**Results for crystals that contain chlorine: band gap, maximum zone-centre phonon frequency without LO shift and volume per atom**

The table below lists the band gap, maximum zone-centre phonon frequency without LO shift and volume per atom of 6 crystals that contain chlorine, which I calculated with PBE in SIESTA.

```
crystal   structure  band gap (eV)  max. phonon at Γ, no LO shift (cm⁻¹)  volume per atom (Å³)
NaCuBrCl        R3m            1.5                                 178.9                  21.9
AgCl      rock salt            1.1                                 102.7                  22.2
Cu4Br3Cl      Pm-3m            0.3                                 140.8                  19.4
Au2BrCl      P4/mmm            0.0                                 185.1                  21.4
SrCdPCl        Pmm2            0.0                                 288.1                  26.5
ZrBrCl       P4/nmm            0.0                                 238.5                  23.1
```

As a rule, though with some exceptions, I find a lower maximum zone-centre phonon frequency without LO shift for crystals whose band gap is larger. The tendency does not hold for NaCuBrCl and AgCl. The band gap of NaCuBrCl is larger (1.5 eV, against 1.1 eV for AgCl). Its maximum zone-centre phonon frequency without LO shift is higher (178.9 cm⁻¹, against 102.7 cm⁻¹).

The calculations used PBE, which usually gives slightly larger volumes than measurement and hence slightly lower densities.